Here we list 12 crystals that contain thulium together with their density and volume per atom. The values are results of PBE calculations that we run in VASP. The mean atomic mass is not a calculated result. It follows from the formula.

| crystal | density (g/cm³) | volume per atom (Å³) | mean atomic mass (u) |
|---|---|---|---|
| TmI4 (Fmmm) | 2.92 | 77.06 | 135.3 |
| TmI4 (P6_3/mmc) | 4.76 | 47.20 | 135.3 |
| TmI4 (F-43m) | 4.76 | 47.15 | 135.3 |
| TmI4 (P6mm) | 4.81 | 46.67 | 135.3 |
| Na4TmSb (P6/mmm) | 3.73 | 28.41 | 63.8 |
| Tm2MgC2 (P6mm) | 6.09 | 21.06 | 77.2 |
| Tm3BF (Pm-3m) | 8.84 | 20.16 | 107.3 |
| Li4TmGe (P1) | 3.79 | 19.68 | 44.9 |
| Tm2N (C2/m) | 10.32 | 18.87 | 117.3 |
| TmOsH (P4/nmm) | 12.39 | 16.09 | 120.1 |
| TmOsH (P4/mmm) | 14.41 | 13.83 | 120.1 |
| TmO (CsCl type) | 12.47 | 12.31 | 92.5 |

The table shows a tendency for volume per atom to fall where density rises. One departure is seen for TmI4 (P6mm), whose density of 4.81 g/cm³ is higher than the 3.79 g/cm³ of Li4TmGe, while its volume per atom of 46.67 Å³ is larger than the 19.68 Å³ of Li4TmGe. TmI4 (P6mm) is denser than Li4TmGe even though its volume per atom is larger. The reason is that its atoms are heavier on average: 135.3 u against 44.9 u. On average, the volume per atom comes to 54.52 Å³ for the 4 crystals that contain iodine and to 18.80 Å³ for the rest. Of all crystals in the table, TmI4 (Fmmm) has the largest volume per atom (77.06 Å³) and TmO the smallest (12.31 Å³).